Results for crystals that contain copper: densities of states near the Fermi level

For 16 crystals that contain copper I calculated the densities of states near the Fermi level with PBEsol, using SIESTA, and the following table sets out the results. For the structures I relied on a prior relaxation with r2SCAN, a separate method from the one behind these numbers. The mean atomic mass is taken from the formula, so it is not a calculated result like the rest of the table. Keep in mind that some of these crystals exist only on paper, and calculations like these do not show which of them can be made.

| crystal | mean atomic mass (u) | DOS within 0.2 eV of the Fermi level (states/eV per atom) |
|---|---|---|
| CdCu4O5 (I-4m2) | 44.66 | 0.986 |
| Al2Cu3Ag (P3m1) | 58.75 | 0.304 |
| CuAuPdSn2 (P3m1) | 120.87 | 0.342 |
| Cu3Ag3Sn2 (P-6m2) | 93.96 | 0.265 |
| Al2Cu (C2/m) | 39.17 | 0.276 |
| Cu2As (P4/nmm) | 67.34 | 0.323 |
| VCu3 (P6_3/mmc) | 60.40 | 0.875 |
| Cu7Rh (P-6m2) | 68.47 | 0.396 |
| AlCu3Pt4 (I4/mmm) | 124.74 | 0.381 |
| ZrCu (Cm) | 77.39 | 0.980 |
| In2NiCu2Ag3 (R3m) | 92.38 | 0.305 |
| Cu2PdSn (P2_1/m) | 88.06 | 0.352 |
| MgCuO2 (I4_1/amd) | 29.96 | 0.404 |
| Sr3Cu2O5 (Immm) | 46.99 | 0.235 |
| CuAgSn (I4/mmm) | 96.71 | 0.315 |
| Y3Mg3CuAg2 (Amm2) | 68.77 | 0.926 |

Knowing the density of states near the Fermi level of a crystal in this table tells us little about its mean atomic mass. The density of states near the Fermi level ranges from 0.235 states/eV per atom for Sr3Cu2O5 up to 0.986 states/eV per atom for CdCu4O5.